Computed maximum atomic spin moment, maximum shift of a host atom and outward shift of the neighbours, nickel vacancies

The table lists the maximum atomic spin moment, maximum shift of a host atom and outward shift of the neighbours of 12 nickel vacancies, calculated with r2SCAN in the unnamed code.

| crystal | crystal structure | defect | max. spin moment of an atom (μB) | max. shift of a host atom (Å) | mean outward shift of neighbours (Å) |
|---|---|---|---|---|---|
| MnNiHO3 | Cmc2_1 | Ni vacancy, cell of 23 atoms | 3.284 | 0.461 | 0.10 |
| Na2NiO2 | Immm | Ni vacancy, cell of 34 atoms | 0.466 | 0.328 | 0.28 |
| MgNiO3 | R-3 | Ni vacancy, cell of 39 atoms | 0.694 | 0.221 | 0.16 |
| CaNi3O4 | Pm-3n | Ni vacancy, cell of 31 atoms | 1.146 | 0.150 | 0.15 |
| NiWO4 | P2/c | Ni vacancy, cell of 23 atoms | 1.423 | 0.138 | 0.12 |
| Mn3Co2Ni7 | P2/m | Ni vacancy (site 4 of 5), cell of 23 atoms | 3.618 | 0.097 | -0.01 |
| Fe2NiPt | Cmmm | Ni vacancy, cell of 31 atoms | 3.166 | 0.096 | 0.02 |
| MnNiF6 | R-3 | Ni vacancy, cell of 31 atoms | 2.639 | 0.091 | 0.08 |
| Th2Ni17 | P6_3/mmc | Ni vacancy (10-fold site), cell of 37 atoms | 0.622 | 0.084 | -0.04 |
| Ni8Ge | I4/mmm | Ni vacancy (next to 1 Ge and 11 Ni), cell of 26 atoms | 0.650 | 0.056 | -0.02 |
| FeCo2Ni | P3m1 | Ni vacancy, cell of 35 atoms | 2.850 | 0.048 | -0.02 |
| AlNi7 | Fm-3m | Ni vacancy (next to 12 Ni), cell of 31 atoms | 0.953 | 0.015 | -0.02 |

No crystal in the table exceeds the maximum atomic spin moment of the Ni vacancy in Mn3Co2Ni7, 3.618 μB, and none falls below that of the Ni vacancy in Na2NiO2, 0.466 μB. Compared crystal by crystal, outward shift of the neighbours and maximum atomic spin moment follow no recognizable pattern. Averaged over the 3 crystals that contain manganese, the maximum atomic spin moment is 3.180 μB. For the remaining crystals it is 1.330 μB.